Calculated band gaps for crystals of space group Pnma

For 8 crystals of space group Pnma, the band gaps were calculated with r2SCAN+rVV10 using the unnamed code. The values are given below. The column with the mean atomic mass is derived from the formula, not from the calculated results.

\begin{tabular}{lrr}
\hline
crystal & band gap (eV) & mean atomic mass (u) \\
\hline
CaF2 & 8.8 & 26.0 \\
SnClF & 3.6 & 57.7 \\
HfO2 & 3.9 & 70.2 \\
PbF2 & 4.6 & 81.7 \\
LaSi & 0.0 & 83.5 \\
GeRh & 0.0 & 87.8 \\
PbS & 1.5 & 119.6 \\
PbTe & 0.3 & 167.4 \\
\hline
\end{tabular}

Band gap and mean atomic mass run roughly against each other: the crystals with a larger band gap mostly have a lower mean atomic mass. Exceptions exist, such as PbF2 compared with SnClF. The band gap of PbF2 (4.6 eV) is larger than that of SnClF (3.6 eV), but its mean atomic mass (81.7 u) is higher than 57.7 u. The 3 crystals that contain fluorine have a mean band gap of 5.7 eV. For the remaining crystals it is 1.1 eV.